## Crystals that contain selenium: effective hole mass, formation energy and band gap

Each row gives the effective hole mass, formation energy and band gap of one of 8 crystals that contain selenium, as calculated with r2SCAN in GPAW.

| crystal | structure | hole mass (mₑ) | formation energy (eV/atom) | band gap (eV) |
|---|---|---|---|---|
| MgZn3SeS3 | Pm | 0.4 | −1.1155 | 2.60 |
| LiGaSe2 | I-42d | 0.5 | −1.0576 | 2.70 |
| VCu3Se2S2 | Cmm2 | 0.6 | −0.6582 | 1.04 |
| TaCu3Se2S2 | Cmm2 | 0.7 | −0.6771 | 1.88 |
| Zn4Hg2Te4SeS | C2 | 0.2 | −0.4939 | 0.70 |
| Pb4TeSe2S | I4/mmm | 0.1 | −0.6026 | 0.42 |
| Mg2CdSe2S | Imm2 | 0.5 | −1.2741 | 2.63 |
| TaCu3SeS3 | R3m | 0.8 | −0.7114 | 1.98 |

Of all entries, Zn4Hg2Te4SeS has the highest formation energy, at −0.4939 eV/atom, and Mg2CdSe2S the lowest, at −1.2741 eV/atom. On the whole, as formation energy rises, band gap falls, with some departures. LiGaSe2 and MgZn3SeS3 do not fit. The formation energy is higher for LiGaSe2 (−1.0576 eV/atom against −1.1155 eV/atom), while the band gap of LiGaSe2 is larger (2.70 eV against 2.60 eV).